Computed formation energy and mean nearest-neighbour distance across crystals that contain silver

For this screening we calculated the formation energy and mean nearest-neighbour distance of 10 crystals that contain silver using r2SCAN as implemented in VASP, and the results are collected in the table.

```
crystal       structure  formation energy (eV/atom)  mean nearest-neighbour distance (Å)
Zr5HfAgAu2         Fmm2                       -0.35                                 2.96
K3Ag3As2           R-3m                       -0.45                                 2.90
In5Ag2Au3            Pm                       -0.14                                 2.82
InCu2AgAu2         I4mm                       -0.02                                 2.68
KNa3Ag8S6            Cm                       -0.54                                 2.61
MgAg2GeSe4        I-42m                       -0.53                                 2.48
MgAg2GeSe4         Aem2                       -0.46                                 2.47
AlInAg2Se4         P2_1                       -0.55                                 2.46
Na2Co4CuAgO8        P-1                       -1.23                                 2.01
Ag2SO4             Fddd                       -1.02                                 1.73
```

The formation energy spans from -1.23 eV/atom for Na2Co4CuAgO8 up to -0.02 eV/atom for InCu2AgAu2. Crystals with a larger mean nearest-neighbour distance mostly have a higher formation energy as well, though the trend is not strict. Not every crystal fits, though. Zr5HfAgAu2 has a mean nearest-neighbour distance of 2.96 Å against 2.68 Å for InCu2AgAu2, but its formation energy, at -0.35 eV/atom, is lower than the -0.02 eV/atom of InCu2AgAu2. The mean formation energy is -0.17 eV/atom among the 3 crystals that contain gold and -0.68 eV/atom among the rest.